What follows is a table of 7 crystals that contain oxygen together with their refractive indices at 589 nm with excitons. The values are not measured but calculated, using HSE06+BSE as implemented in VASP 6.6.1. The geometries on which these values rest were obtained earlier by relaxation with r2SCAN. The mean atomic mass is listed alongside the calculated values, although it follows simply from the composition given by the formula.

| crystal | mean atomic mass (u) | refractive index at 589 nm, with excitons |
|---|---|---|
| YAuO2 (R-3m) | 79.47 | 2.62 |
| YBiO3 (P-3m1) | 69.18 | 2.55 |
| Ba2ZrPbO6 (Fm-3m) | 66.91 | 2.23 |
| LaGaO3 (R-3c) | 51.33 | 2.18 |
| Zr3HfO8 (I-42m) | 48.35 | 2.29 |
| Ge2N2O (Cmc2_1) | 37.85 | 2.11 |
| TiO2 (rutile) | 26.62 | 2.72 |

The highest refractive index at 589 nm with excitons in the table belongs to TiO2 and the lowest to Ge2N2O, the two values being 2.72 and 2.11. In this table the refractive index at 589 nm with excitons does not follow the mean atomic mass in any evident manner.